## Defect formation energy, density of states near the Fermi level and outward shift of the neighbours for a set of point defects in crystals that contain copper

For 9 point defects in crystals that contain copper, the table gives the defect formation energy, density of states near the Fermi level and outward shift of the neighbours. These are calculated values, obtained with LDA in VASP 6.6.1.

| crystal | crystal structure | defect | defect formation energy (eV) | DOS within 0.4 eV of the Fermi level (states/eV per atom) | mean outward shift of neighbours (Å) |
|---|---|---|---|---|---|
| BaCuP | P6_3/mmc | Cu vacancy, cell of 23 atoms | 0.867 | 0.31 | 0.1 |
| Hf2Cu | I4/mmm | Cu vacancy, cell of 26 atoms | 1.215 | 0.57 | 0.0 |
| Al5Ni2Cu2Pt | P3m1 | Al vacancy (next to 6 Al, 1 Cu and 4 Ni), cell of 29 atoms | 2.720 | 0.39 | −0.1 |
| Be3Cu | C2/m | Be vacancy (site 2 of 3), cell of 23 atoms | 0.845 | 0.18 | 0.0 |
| Cu7Pd | Pmmm | Cu-on-Pd antisite, cell of 32 atoms | 0.205 | 0.29 | 0.0 |
| Cu | fcc | Cu vacancy, cell of 26 atoms | 1.286 | 0.30 | 0.0 |
| CuSn | NiAs type | Sn vacancy, cell of 31 atoms | 1.797 | 0.33 | 0.0 |
| CuSnO2 | Pm | Sn vacancy (site 2 of 3), cell of 23 atoms | 2.464 | 0.31 | 0.2 |
| TaCo3CuW | R3m | Ta vacancy, cell of 23 atoms | 3.667 | 1.26 | 0.0 |

Of all entries, the Ta vacancy in TaCo3CuW has the highest defect formation energy (3.667 eV) and the Cu-on-Pd antisite in Cu7Pd has the lowest defect formation energy (0.205 eV). As a rough rule in this set, the higher the defect formation energy, the higher the density of states near the Fermi level, with some pairs breaking the pattern. The trend does not hold for the Sn vacancy in CuSnO2 compared with the Cu vacancy in Hf2Cu. Although the Sn vacancy in CuSnO2 has the higher defect formation energy, 2.464 eV against 1.215 eV, its density of states near the Fermi level of 0.31 states/eV per atom is lower than the 0.57 states/eV per atom of the Cu vacancy in Hf2Cu. The defects are neutral, and their energies are for atoms exchanged with the pure elements.